The following 18 crystals of space group P4/mmm that contain oxygen were calculated with optB88-vdW, using VASP. For each crystal the table shows the band gap and volume per atom.

```
crystal	band gap (eV)	volume per atom (Å³)
MgCo3O4	0.0	9.27
MgCu3O4	0.0	9.49
MgZn3O4	1.3	9.93
NaLaTi2O6	1.9	11.84
Ca2GaSbO6	1.0	12.13
Sr2GaSbO6	0.3	12.70
GaPb2SbO6	0.5	12.88
SrNiO2	0.0	12.99
SrCuO2	0.0	13.42
Ba2TiNbO6	0.0	13.52
SrCrO2	0.0	13.66
Ba2GaSbO6	0.0	13.71
NaLaHf2O6	3.5	13.72
Ba2HfTiO6	1.7	13.89
SrZnO2	0.0	14.05
Ba2ZrTiO6	1.8	14.08
CdHgO2	0.0	14.20
HfPbSO2	1.5	17.49
```

We see no clear trend connecting the volume per atom to the band gap here. For Ca2GaSbO6 12.13 Å³, Sr2GaSbO6 12.70 Å³, Ba2GaSbO6 13.71 Å³, where one element moves down its group and the rest is unchanged, the volume per atom increases with each step. If we separate out the 3 crystals that contain magnesium, their mean volume per atom comes to 9.56 Å³, against 13.62 Å³ for the rest. The volume per atom ranges from 9.27 Å³ for MgCo3O4 to 17.49 Å³ for HfPbSO2.